### Comparing formation energy, transverse speed of sound, longitudinal speed of sound and shear modulus in crystals of space group R3

What the table holds is the formation energy, transverse speed of sound, longitudinal speed of sound and shear modulus of 16 crystals of space group R3, and every value comes from a PET-OMat-S calculation run in UPET.

```
crystal         formation energy (eV/atom)  transverse speed of sound (km/s)  longitudinal speed of sound (km/s)  shear modulus (GPa)
CrAlMo4N6                          -0.4999                              4.55                                 8.2               163.10
Fe3RuC4                             0.5331                              3.96                                 6.9               115.99
Co6NiPdSi8                         -0.5370                              3.70                                 7.0                93.21
Fe4Te3S5                           -0.2822                              3.62                                 6.0                87.70
Co3PtSi4                           -0.5229                              2.97                                 6.0                75.52
Ru4Te5Se3                          -0.3323                              2.95                                 5.1                74.25
Al4Co3Ni                           -0.4670                              3.42                                 6.5                68.50
Fe3PdPt3                           -0.1379                              2.04                                 4.3                59.38
IrRu3Ge4                           -0.2432                              2.21                                 4.6                53.69
Ni3SeS                             -0.3065                              2.63                                 5.2                46.58
Ni4Si3Ge                           -0.3231                              2.26                                 5.5                34.97
Ca3SiGe5                           -0.4531                              2.89                                 4.9                33.84
GaIn3S6                            -0.5042                              2.21                                 4.7                22.49
In6NiCu2Ag3Au3                     -0.0616                              1.25                                 3.1                15.40
Pd4Se7S                            -0.2556                              1.38                                 3.7                13.04
K6NbSbSe8                          -0.9883                              1.50                                 2.7                 7.40
```

There is no obvious connection in this table between the transverse speed of sound of a crystal and its formation energy.

Some of these crystals exist only on paper, and calculations of this kind cannot tell whether all of them can be made.